**Calculated density, longitudinal speed of sound, mean nearest-neighbour distance and bulk modulus of crystals of space group C2/m**

Listed below are density, longitudinal speed of sound, mean nearest-neighbour distance and bulk modulus for 6 crystals of space group C2/m. None of the values is measured, since all come from r2SCAN+rVV10 calculations in the unnamed code.

| crystal | density (g/cm³) | longitudinal speed of sound (km/s) | mean nearest-neighbour distance (Å) | bulk modulus (GPa) |
|---|---|---|---|---|
| Y2Si2O7 | 4.04 | 7.6 | 1.738 | 149.5 |
| In2Ag3BiO6 | 7.59 | 4.5 | 2.114 | 120.5 |
| Ba2LaNbO6 | 6.24 | 5.5 | 2.174 | 133.1 |
| Sr2SiN2Cl2 | 3.20 | 4.6 | 2.253 | 44.2 |
| Ba2SiN2Cl2 | 3.69 | 3.8 | 2.360 | 37.2 |
| PbSbS2Br | 5.57 | 3.0 | 2.715 | 33.4 |

The data show a tendency for the bulk modulus and the longitudinal speed of sound to move together. A crystal with a higher bulk modulus mostly has a higher longitudinal speed of sound. In2Ag3BiO6 runs against this tendency when compared with Sr2SiN2Cl2. Its bulk modulus is higher, with 120.5 GPa as opposed to 44.2 GPa. Its longitudinal speed of sound, however, is lower, with 4.5 km/s as opposed to 4.6 km/s.